For 9 crystals that contain fluorine, formation energy, band gap and density of states near the Fermi level were computed with PBE, using Quantum ESPRESSO, and are collected below.

<table>
<tr><th>crystal</th><th>formation energy (eV/atom)</th><th>band gap (eV)</th><th>DOS within 0.2 eV of the Fermi level (states/eV per atom)</th></tr>
<tr><td>Ti3C2F (P-4m2)</td><td>-0.89</td><td>0.00</td><td>0.834</td></tr>
<tr><td>Mn2NF (R-3m)</td><td>-0.72</td><td>0.00</td><td>0.553</td></tr>
<tr><td>Ti2HF (P-4m2)</td><td>-1.09</td><td>0.00</td><td>0.538</td></tr>
<tr><td>Na2CrFeF6 (C2/m)</td><td>-2.31</td><td>0.00</td><td>0.479</td></tr>
<tr><td>Cs2CuPdF6 (Fm-3m)</td><td>-1.92</td><td>0.00</td><td>0.408</td></tr>
<tr><td>Sr2Ru2N3F3 (Fmm2)</td><td>-1.30</td><td>0.00</td><td>0.187</td></tr>
<tr><td>Al3C2F (P-4m2)</td><td>-0.28</td><td>0.00</td><td>0.138</td></tr>
<tr><td>Li2CuF3 (I4/mmm)</td><td>-2.15</td><td>0.00</td><td>0.129</td></tr>
<tr><td>TlHF2 (P4/mmm)</td><td>-1.02</td><td>0.00</td><td>0.092</td></tr>
</table>

Plotted against each other, formation energy and density of states near the Fermi level scatter without a clear trend in this set. Range of formation energy: from -2.31 eV/atom for Na2CrFeF6 up to -0.28 eV/atom for Al3C2F.